Table of electron affinity and minimum direct gap for films that contain tellurium

Using VASP with optB86b-vdW, the electron affinity and minimum direct gap were calculated for 6 films that contain tellurium. The table shows the results. Structures were not relaxed with the method used here but earlier, with r2SCAN.

```
crystal            crystal structure    film  electron affinity (eV)  minimum direct gap (eV)
ZnTe(110)                zinc blende   4.3 Å                     3.2                     2.29
Zn5TeS4(100)                   I-4m2   7.8 Å                     3.8                     1.38
Sn3TeSeS(11-20)                 P3m1   8.5 Å                     3.8                     1.12
ZnHgTeSe(11-20)                  R3m   8.6 Å                     4.3                     1.05
GeSn2Te2Se(11-20)               P3m1   6.4 Å                     4.3                     0.84
PbTe(010)                  NiAs type  15.5 Å                     4.4                     0.43
```

In most cases, a crystal with a larger minimum direct gap has a smaller electron affinity. Splitting the table, the 3 crystals that contain zinc give a mean electron affinity of 3.8 eV and the remaining ones 4.2 eV. At the top of the range of electron affinity is PbTe(010) with 4.4 eV. At the bottom is ZnTe(110) with 3.2 eV.